This page gives calculated formation energy and volume per atom for 11 crystals that contain neodymium. The calculations were done in VASP at the PBE level. The mean atomic mass is not a calculated result. It follows directly from the formula.

\begin{tabular}{lrrrr}
\hline
crystal & structure & formation energy (eV/atom) & volume per atom (Å³) & mean atomic mass (u) \\
\hline
Nd2Fe4Cu2P5 & I4/mmm & -0.724 & 14.81 & 61.1 \\
NdV8Pd4 & I4/mmm & -0.054 & 15.85 & 75.2 \\
NdMn5In & C2/m & 0.080 & 16.50 & 76.2 \\
NdMg12Fe12Ag4 & R3m & 0.204 & 16.65 & 53.0 \\
NdMnSi3 & P6\_3/mmc & -0.476 & 16.71 & 56.7 \\
Nd2MnFe3Ge4 & P-4m2 & -0.452 & 17.23 & 80.1 \\
Nd3Ga9Ni2 & Immm & -0.564 & 18.77 & 84.1 \\
NdGaCo & Pnma & -0.411 & 18.99 & 91.0 \\
NdFeSn & Amm2 & -0.233 & 22.30 & 106.3 \\
Nd12Mn6Ga & Im-3 & 0.137 & 26.49 & 112.1 \\
Nd4FeHg & F-43m & -0.124 & 27.50 & 138.9 \\
\hline
\end{tabular}

In terms of volume per atom, Nd2Fe4Cu2P5 sits at the low end with 14.81 Å³ and Nd4FeHg at the high end with 27.50 Å³. On the whole, the volume per atom and the mean atomic mass go up together: a larger volume per atom tends to come with a higher mean atomic mass. The trend breaks for NdMg12Fe12Ag4 and Nd2Fe4Cu2P5. NdMg12Fe12Ag4 has a volume per atom of 16.65 Å³ and Nd2Fe4Cu2P5 one of 14.81 Å³, yet the mean atomic mass is 53.0 u for NdMg12Fe12Ag4 and 61.1 u for Nd2Fe4Cu2P5, so lower for NdMg12Fe12Ag4. Measured volumes are usually slightly smaller than those from PBE, so the calculated densities are slightly too low.